For 15 crystals of three elements we tabulate the minimum direct gaps. These are computed results, obtained with HSE06 using PySCF. The geometries used here come from an earlier relaxation with PBE. The column of mean atomic masses needs no calculation, since it comes straight from the formula.

| crystal | structure | minimum direct gap (eV) | mean atomic mass (u) |
|---|---|---|---|
| LiAlC | P6_3/mmc | 2.9 | 15.3 |
| Al3InN4 | P-43m | 3.7 | 31.5 |
| SnSiO4 | F-43m | 4.4 | 35.1 |
| Al2SbP | R3m | 1.0 | 51.7 |
| B2SbAs | P-4m2 | 1.6 | 54.6 |
| Al3SbAs2 | P3m1 | 1.3 | 58.8 |
| Zn2SeS | P-4m2 | 2.3 | 60.4 |
| AlCuSe2 | I-42d | 1.8 | 62.1 |
| In4AsP3 | P-43m | 0.8 | 78.4 |
| ZnHgS2 | P3m1 | 1.1 | 82.5 |
| ZnCdSe2 | P3m1 | 1.3 | 83.9 |
| Zn2TeSe | P-4m2 | 1.6 | 84.3 |
| SiGeSn2 | C2/m | 0.2 | 84.5 |
| AgInTe2 | I-42d | 0.5 | 119.5 |
| HgZnTe2 | P-4m2 | 0.5 | 130.3 |

There is a tendency, rather than a strict rule, for a higher mean atomic mass to accompany a smaller minimum direct gap. Compare Zn2TeSe with Al2SbP. The mean atomic mass is 84.3 u for Zn2TeSe and 51.7 u for Al2SbP, so Zn2TeSe has the higher mean atomic mass, but its minimum direct gap is larger: 1.6 eV against 1.0 eV.